This table covers 7 crystals that contain nitrogen. For each crystal it gives maximum zone-centre phonon frequency without LO shift, volume per atom and minimum optical phonon frequency, as calculated with r2SCAN in the unnamed code.

```
crystal            max. phonon at Γ, no LO shift (cm⁻¹)  volume per atom (Å³)  min. optical phonon at Γ (cm⁻¹)
In2PN (Pmn2_1)                                    508.6                20.060                             50.4
ZrHfTi2N4 (Pmmm)                                  617.4                10.801                            104.2
MgScGaSnN4 (Pm)                                   691.5                13.379                            105.9
Al2PN (R-3m)                                      512.9                11.830                            197.2
Ca6PbBiN2 (Fm-3m)                                 393.3                23.410                             72.7
TiMoN (I4_1md)                                    614.6                11.967                            118.8
Sc2AlN3 (C2/c)                                    698.9                10.432                             20.4
```

No clear link between the minimum optical phonon frequency and the maximum zone-centre phonon frequency without LO shift appears in these data. At 197.2 cm⁻¹, Al2PN has the highest minimum optical phonon frequency in the table. At the other end stands Sc2AlN3, with 20.4 cm⁻¹.